For 15 films with (001) faces that contain tin, mean nearest-neighbour distance and surface energy were calculated with SevenNet-0 in SevenNet and are given in the table.

```json
[
  {"crystal": "SnF2(001)", "crystal structure": "P4_12_12", "film": "10.6 Å", "mean nearest-neighbour distance (Å)": 2.12, "surface energy (J/m²)": 0.142},
  {"crystal": "SnO2(001)", "crystal structure": "I4_1/amd", "film": "15.6 Å", "mean nearest-neighbour distance (Å)": 2.09, "surface energy (J/m²)": 1.286},
  {"crystal": "MgSnO3(001)", "crystal structure": "C2/m", "film": "18.1 Å", "mean nearest-neighbour distance (Å)": 1.98, "surface energy (J/m²)": 0.819},
  {"crystal": "Ge2SnO6(001)", "crystal structure": "C2/c", "film": "5.3 Å", "mean nearest-neighbour distance (Å)": 1.80, "surface energy (J/m²)": 1.087},
  {"crystal": "GeSnO4(001)", "crystal structure": "P2_1/c", "film": "4.9 Å", "mean nearest-neighbour distance (Å)": 1.82, "surface energy (J/m²)": 0.992},
  {"crystal": "Ni3Sn2Sb2(001)", "crystal structure": "C2/m", "film": "5.2 Å", "mean nearest-neighbour distance (Å)": 2.52, "surface energy (J/m²)": 0.484},
  {"crystal": "SnP(001)", "crystal structure": "rock salt", "film": "5.6 Å", "mean nearest-neighbour distance (Å)": 2.59, "surface energy (J/m²)": 0.204},
  {"crystal": "Hf3SnO8(001)", "crystal structure": "Immm", "film": "6.8 Å", "mean nearest-neighbour distance (Å)": 2.00, "surface energy (J/m²)": 0.878},
  {"crystal": "SnS2(001)", "crystal structure": "Fd-3m", "film": "10.5 Å", "mean nearest-neighbour distance (Å)": 2.55, "surface energy (J/m²)": 0.264},
  {"crystal": "Ni3Sn4(001)", "crystal structure": "C2/m", "film": "10.0 Å", "mean nearest-neighbour distance (Å)": 2.55, "surface energy (J/m²)": 0.611},
  {"crystal": "CdSnO3(001)", "crystal structure": "Pnma", "film": "8.3 Å", "mean nearest-neighbour distance (Å)": 2.12, "surface energy (J/m²)": 1.036},
  {"crystal": "CuAgSn(001)", "crystal structure": "I4/mmm", "film": "6.4 Å", "mean nearest-neighbour distance (Å)": 2.76, "surface energy (J/m²)": 0.305},
  {"crystal": "SnSiO4(001)", "crystal structure": "P-42_1m", "film": "11.9 Å", "mean nearest-neighbour distance (Å)": 1.85, "surface energy (J/m²)": 2.042},
  {"crystal": "AuSn4(001)", "crystal structure": "Ccce", "film": "6.7 Å", "mean nearest-neighbour distance (Å)": 2.79, "surface energy (J/m²)": 0.221},
  {"crystal": "SnAs(001)", "crystal structure": "rock salt", "film": "8.6 Å", "mean nearest-neighbour distance (Å)": 2.80, "surface energy (J/m²)": 0.207}
]
```

In mean nearest-neighbour distance, the table spanned 1.80 Å (Ge2SnO6(001)) to 2.80 Å (SnAs(001)). A tendency showed between mean nearest-neighbour distance and surface energy: as one rose, the other mostly fell. The comparison of CuAgSn(001) with SnF2(001) ran the other way. With 2.76 Å against 2.12 Å, CuAgSn(001) had the larger mean nearest-neighbour distance, yet its surface energy of 0.305 J/m² was higher than the 0.142 J/m² of SnF2(001).